This exercise uses 7 crystals of three elements. Their transverse speed of sound and lattice thermal conductivity at 300 K come from calculations with PBEsol in Quantum ESPRESSO.

```
crystal                transverse speed of sound (km/s)  lattice thermal conductivity at 300 K (W/(m K))
ScAuO2 (P6_3/mmc)                                 2.279                                             11.0
AlB3N4 (P-43m)                                    8.419                                            136.1
NbGaO4 (I-4m2)                                    3.049                                              6.6
NaNbO2 (P6_3/mmc)                                 4.093                                             30.8
LiMgAs (half-Heusler)                             3.505                                              9.6
SrClF (P4/nmm)                                    2.558                                              3.0
Sc2InN3 (P-3m1)                                   4.609                                             11.9
```

Of all the crystals, AlB3N4 has the highest transverse speed of sound. It is 8.419 km/s. At the other end stands ScAuO2, with 2.279 km/s. The lattice thermal conductivity at 300 K and the transverse speed of sound mostly rise together. A crystal with a higher lattice thermal conductivity at 300 K usually has a higher transverse speed of sound. Not every pair follows the trend. Take ScAuO2 and NbGaO4, with a lattice thermal conductivity at 300 K of 11.0 W/(m K) and 6.6 W/(m K). The transverse speed of sound values are 2.279 km/s and 3.049 km/s. So the transverse speed of sound of ScAuO2 is lower, against the trend.